Computed values of electron affinity, band gap and ionisation energy for films with (100) faces

The table below lists the electron affinity, band gap and ionisation energy of 16 films with (100) faces. All values were calculated with LDA using SIESTA. The geometries had been obtained in advance by relaxation with PBE.

| crystal | crystal structure | film | electron affinity (eV) | band gap (eV) | ionisation energy (eV) |
|---|---|---|---|---|---|
| MgCd3HgTe5(100) | Imm2 | 4.7 Å | 3.66 | 1.9 | 5.55 |
| MgGeN2(100) | Pna2_1 | 8.3 Å | 3.73 | 1.2 | 4.96 |
| Al2GaAs3(100) | Imm2 | 10.2 Å | 4.46 | 0.8 | 5.28 |
| AlGaO3(100) | C2/m | 11.8 Å | 4.37 | 2.8 | 7.20 |
| HfO2(100) | Pca2_1 | 5.3 Å | 3.55 | 3.9 | 7.46 |
| Zn4CdSe5(100) | I-4m2 | 4.1 Å | 3.54 | 2.3 | 5.89 |
| Ge4Se5S3(100) | C2 | 5.1 Å | 4.80 | 0.7 | 5.53 |
| In5Sb2As3(100) | Imm2 | 6.8 Å | 4.48 | 0.5 | 4.94 |
| CaZrO3(100) | Pnma | 8.7 Å | 2.46 | 3.7 | 6.12 |
| AlGa2Sb3(100) | Imm2 | 4.4 Å | 3.90 | 1.1 | 5.02 |
| AlIn2Sb3(100) | I-4m2 | 6.9 Å | 4.57 | 0.2 | 4.76 |
| Li3PS4(100) | I-42m | 14.0 Å | 3.76 | 1.9 | 5.67 |
| GaIn2N3(100) | Cmc2_1 | 15.6 Å | 4.97 | 0.5 | 5.44 |
| Y2ScInN4(100) | I4/mmm | 9.5 Å | 3.23 | 0.3 | 3.55 |
| Al5AsP4(100) | I-4 | 4.4 Å | 4.62 | 0.8 | 5.42 |
| ZrO2(100) | Pca2_1 | 10.6 Å | 3.70 | 3.6 | 7.28 |

A tendency is seen for the band gap to increase with the ionisation energy: crystals with a higher ionisation energy mostly show a larger band gap. An exception is provided by Ge4Se5S3(100) and MgGeN2(100). The ionisation energy is higher for Ge4Se5S3(100), at 5.53 eV compared with 4.96 eV, yet the band gap of Ge4Se5S3(100) is smaller, at 0.7 eV compared with 1.2 eV.